Table of density of states near the Fermi level, Fermi velocity and lattice parameter a for crystals of space group P6/mmm that contain copper

We calculated the density of states near the Fermi level, Fermi velocity and lattice parameter a of 8 crystals of space group P6/mmm that contain copper with r2SCAN, using the unnamed code. The table collects the results.

```
crystal  DOS within 0.2 eV of the Fermi level (states/eV per atom)  mean Fermi velocity (×10⁵ m/s)  a (Å)
ThCu2                                                        0.663                            4.30   4.36
LaCu2                                                        0.585                            5.70   4.30
TaCu2                                                        0.318                            5.47   4.24
TiCu2                                                        0.652                            4.33   4.22
MgCu2                                                        0.326                           10.66   4.21
Cu2Mo                                                        0.871                            3.00   4.21
LiCu2                                                        0.266                           10.39   4.19
Cu2W                                                         0.866                            2.85   4.17
```

Sorting by Fermi velocity does not bring the lattice parameter a into any clear order. The lattice parameter a ranges from 4.17 Å for Cu2W up to 4.36 Å for ThCu2.